We calculated the band gap and volume per atom of 9 crystals of space group Cm that contain oxygen with r2SCAN in the unnamed code, and the results are listed below. Unlike the other columns, the mean atomic mass needs no calculation: it comes straight from the formula.

```
crystal    mean atomic mass (u)  band gap (eV)  volume per atom (Å³)
La5ScO9                   58.90           4.18                  16.0
LaY3O6                    50.16           4.50                  14.3
TiVW2O8                   49.54           0.00                  11.2
HfTi2WO8                  48.84           0.00                  12.8
ZrSn3O8                   47.95           2.70                  14.3
In2SiGeO7                 40.21           3.19                  12.5
Ga2SiGeO7                 32.01           3.57                  11.0
Al2SiSnO7                 28.43           3.81                  11.1
Al2SiGeO7                 24.24           4.55                  10.4
```

For these crystals, the mean atomic mass and the band gap appear to vary independently of each other.